## Point defects in crystals that contain manganese and their outward shift of the neighbours and maximum shift of a host atom

We report the outward shift of the neighbours and maximum shift of a host atom of 7 point defects in crystals that contain manganese. The values were obtained from SevenNet-0 calculations in SevenNet.

\begin{tabular}{lrrrr}
\hline
crystal & crystal structure & defect & mean outward shift of neighbours (Å) & max. shift of a host atom (Å) \\
\hline
V2MnFeO7 & C2 & O vacancy (site 2 of 4), cell of 32 atoms & 0.313 & 0.62 \\
SrMn2As2 & P-3m1 & As-on-Mn antisite, −1.6\% biaxial strain in the (0001) plane, cell of 30 atoms & 0.087 & 0.35 \\
Mn2In2O7 & Fd-3m & O vacancy (2-fold site), cell of 43 atoms & 0.038 & 0.23 \\
MnPtSb & half-Heusler & Pt-on-Sb antisite, cell of 24 atoms & 0.032 & 0.18 \\
Na2Mn2SbAs & P4mm & Sb vacancy, cell of 23 atoms & -0.070 & 0.13 \\
Mn2FeSi & Heusler & Si vacancy, cell of 31 atoms & -0.071 & 0.07 \\
MnNi3 & Cu3Au type & Ni vacancy, cell of 31 atoms & -0.012 & 0.07 \\
\hline
\end{tabular}

Of all crystals listed, the O vacancy in V2MnFeO7 has the largest outward shift of the neighbours (0.313 Å), while the Si vacancy in Mn2FeSi has the smallest outward shift of the neighbours (-0.071 Å). A larger maximum shift of a host atom generally goes with a larger outward shift of the neighbours, although not in every case. The tendency does not hold for the Sb vacancy in Na2Mn2SbAs and the Ni vacancy in MnNi3. Although the Sb vacancy in Na2Mn2SbAs has a larger maximum shift of a host atom, 0.13 Å compared with 0.07 Å, its outward shift of the neighbours of -0.070 Å is smaller than the -0.012 Å of the Ni vacancy in MnNi3.